For 10 crystals of the Cu3Au type, the density of states near the Fermi level and lattice parameter a given below were calculated at the LDA level using GPAW.

<table>
<tr><th>crystal</th><th>DOS within 0.2 eV of the Fermi level (states/eV per atom)</th><th>a (Å)</th></tr>
<tr><td>Cu3Pd</td><td>0.4</td><td>3.61</td></tr>
<tr><td>AlPt3</td><td>0.6</td><td>3.85</td></tr>
<tr><td>MgPd3</td><td>1.0</td><td>3.87</td></tr>
<tr><td>Pt3Sn</td><td>0.3</td><td>3.98</td></tr>
<tr><td>LuPt3</td><td>0.7</td><td>3.99</td></tr>
<tr><td>YGa3</td><td>0.4</td><td>4.16</td></tr>
<tr><td>ScIn3</td><td>0.5</td><td>4.39</td></tr>
<tr><td>Mg3Sc</td><td>0.9</td><td>4.42</td></tr>
<tr><td>YIn3</td><td>0.5</td><td>4.50</td></tr>
<tr><td>LaIn3</td><td>0.5</td><td>4.65</td></tr>
</table>

Comparing lattice parameter a with density of states near the Fermi level across the table reveals no clear trend. For the 3 crystals that contain indium, the lattice parameter a averages 4.51 Å. The remaining crystals average 3.98 Å. The lattice parameter a ranges from 3.61 Å for Cu3Pd to 4.65 Å for LaIn3.